Computed Poisson's ratio, elastic constant C11, transverse speed of sound and lattice parameter c for crystals of space group P4/nmm that contain sulfur

The data set covers 7 crystals of space group P4/nmm that contain sulfur. For each of them it gives the Poisson's ratio, elastic constant C11, transverse speed of sound and lattice parameter c, calculated with PBEsol using Quantum ESPRESSO.

```
crystal  Poisson's ratio  C11 (GPa)  transverse speed of sound (km/s)  c (Å)
BaAgSF            0.3016     109.76                              2.16  9.207
ZrSiS             0.2223     269.21                              4.36  8.048
HfSiS             0.2173     273.50                              3.55  7.930
RbAgS             0.2926      59.24                              1.70  7.711
RbLiS             0.2432      54.30                              2.36  7.192
KLiS              0.2400      62.51                              3.05  6.893
NaLiS             0.2262      78.96                              3.54  6.486
```

On the whole, Poisson's ratio and transverse speed of sound move in opposite directions: where the Poisson's ratio is higher, the transverse speed of sound tends to be lower. For BaAgSF and RbAgS the tendency is reversed: Poisson's ratio 0.3016 against 0.2926, transverse speed of sound 2.16 km/s against 1.70 km/s, so BaAgSF has the higher Poisson's ratio but the higher transverse speed of sound. At the top end of the transverse speed of sound range stands ZrSiS with 4.36 km/s. The bottom end is RbAgS with 1.70 km/s.